### Table of mean nearest-neighbour distance, density of states near the Fermi level and density for crystals that contain silicon

For 15 crystals that contain silicon, the mean nearest-neighbour distance, density of states near the Fermi level and density were calculated with PBEsol in GPAW and are given in the table. Unlike the other values, the mean atomic mass is obtained from the formula alone.

```
crystal    structure  mean atomic mass (u)  mean nearest-neighbour distance (Å)  DOS within 0.2 eV of the Fermi level (states/eV per atom)  density (g/cm³)
MgSi2GeN4        I-4                  26.1                               1.8729                                                      0.083              3.8
WMoSi2Ge2       C2/m                  80.2                               2.6299                                                      0.138              9.4
WMoSi2Ge2     P4/mmm                  80.2                               2.6258                                                      0.145              9.4
Si5Ge2C3          Cm                  32.2                               2.0007                                                      0.175              3.9
LuCu2Si2      I4/mmm                  71.6                               2.4554                                                      0.199              8.0
Pt4Si3Ge         R3m                 117.2                               2.4968                                                      0.216             12.9
NiPtSiGe      Pmc2_1                  88.6                               2.3443                                                      0.254             10.5
Ni6Si2C        P-62m                  46.7                               2.1810                                                      0.288              7.8
Ta2WSi6         C222                  79.4                               2.5492                                                      0.299              9.4
CdCuSi          Fmmm                  68.0                               2.5947                                                      0.332              7.2
SrScSi4        I-4m2                  40.8                               2.5246                                                      0.388              3.4
HfWSiGe       P2_1/m                 115.8                               2.5768                                                      0.428             12.0
LaNi2Si3      P6/mmm                  56.8                               2.5208                                                      0.471              6.4
Zr2TaVSi4       Pmmm                  65.8                               2.5896                                                      0.493              7.0
NbCrSi         P-62m                  57.7                               2.4599                                                      0.534              7.0
```

The highest density of states near the Fermi level in the table is found for NbCrSi (0.534 states/eV per atom), the lowest for MgSi2GeN4 (0.083 states/eV per atom). Sorting by the density of states near the Fermi level does not bring the mean nearest-neighbour distance into any recognisable order. Averaged over the 7 crystals that contain germanium, the density of states near the Fermi level is 0.206 states/eV per atom. Over the other crystals it is 0.376 states/eV per atom.